Computed band gaps for a set of crystals of space group P-3m1

Calculations with vdW-DF in SIESTA give the band gaps of the 9 crystals of space group P-3m1 listed below. The structures used here come from an earlier relaxation with PBE+D3(BJ). Mean atomic masses are given by the formula of each crystal and are not results of the calculations.

```
crystal   band gap (eV)  mean atomic mass (u)
Al2SeS             1.40                 41.25
TiSn2S6            0.43                 53.07
Ga2SeS             1.33                 62.62
In2SeS             0.63                 85.17
MoSnSe4            0.00                 88.42
TiTaSe4            0.00                 90.78
TaMoSe4            0.00                 98.80
CdB2I8             0.60                104.48
HfPt2Se6           0.00                115.83
```

The series Al2SeS 1.40 eV, Ga2SeS 1.33 eV, In2SeS 0.63 eV replaces one element by the next one down its group. The band gap decreases at every step. In general, the band gap is smaller where the mean atomic mass is higher, though not in every case. The tendency does not hold for CdB2I8 and MoSnSe4. The mean atomic mass of CdB2I8 is higher (104.48 u against 88.42 u), but its band gap is larger (0.60 eV against 0.00 eV). Another exception: In2SeS has a higher mean atomic mass than TiSn2S6 (85.17 u against 53.07 u), yet its band gap is larger, 0.63 eV compared with 0.43 eV. Among the 4 crystals that contain sulfur, the mean band gap is 0.95 eV. The other crystals give a mean of 0.12 eV.